Computed mean nearest-neighbour distance and surface energy across films with (110) faces

For 10 films with (110) faces, the table gives mean nearest-neighbour distance and surface energy. The values come from SevenNet-0 calculations that I run in SevenNet 0.13.0.

```
crystal,crystal structure,film,mean nearest-neighbour distance (Å),surface energy (J/m²)
SiGeO4(110),I4_1md,8.6 Å,1.780,0.818
GaN(110),zinc blende,6.3 Å,1.902,1.575
PdF4(110),I4_1md,9.3 Å,1.926,0.317
ZrN(110),rock salt,9.6 Å,2.210,2.065
Co(110),fcc,3.7 Å,2.260,2.580
MnNi(110),CsCl type,16.3 Å,2.494,1.448
FeNi(110),P4/mmm,5.2 Å,2.505,2.123
FeRh(110),CsCl type,10.5 Å,2.552,1.484
AlSb(110),zinc blende,8.7 Å,2.657,0.446
In(110),bcc,21.5 Å,3.259,0.224
```

Of all the crystals here, Co(110) comes out with the highest surface energy (2.580 J/m²), while In(110) has the lowest (0.224 J/m²). The mean nearest-neighbour distance tells you little about the surface energy here. The two show no clear link in this table. Nearly the same mean nearest-neighbour distance, 1.902 Å for GaN(110) and 1.926 Å for PdF4(110), comes here with clearly different values of surface energy: 1.575 J/m² and 0.317 J/m².